### Crystals of space group I-4m2 that contain phosphorus compared by density and mean nearest-neighbour distance

The table lists the density and mean nearest-neighbour distance of 14 crystals of space group I-4m2 that contain phosphorus, calculated with PET-MAD-S 1.6 in UPET 0.3.1.

```
crystal    density (g/cm³)  mean nearest-neighbour distance (Å)
GaIn2Sb2P             5.35                                 2.63
In3As2P               5.29                                 2.60
In3SbP2               5.12                                 2.62
In5As2P3              5.07                                 2.58
AlIn2Sb2P             4.92                                 2.63
GaSb2As2P             4.85                                 2.60
AlIn2SbP2             4.60                                 2.53
Ga2InP3               4.38                                 2.40
AlGa2As2P             4.37                                 2.41
Al2InAs2P             4.07                                 2.46
Al2BAs2P              3.58                                 2.27
AlGa2P3               3.53                                 2.36
B3PN2                 3.33                                 1.67
Al2InP3               3.27                                 2.41
```

Crystals with a higher density mostly also have a larger mean nearest-neighbour distance. In3As2P has a higher density than AlIn2Sb2P (5.29 g/cm³ against 4.92 g/cm³), but its mean nearest-neighbour distance is smaller (2.60 Å against 2.63 Å). The same kind of exception occurs for Al2BAs2P and Al2InP3. Although Al2BAs2P has the higher density of the two (3.58 g/cm³ against 3.27 g/cm³), its mean nearest-neighbour distance is smaller: 2.27 Å against 2.41 Å. The density of B3PN2 is 3.33 g/cm³ and that of Al2InP3 is 3.27 g/cm³, almost equal. Their mean nearest-neighbour distances differ clearly, 1.67 Å against 2.41 Å.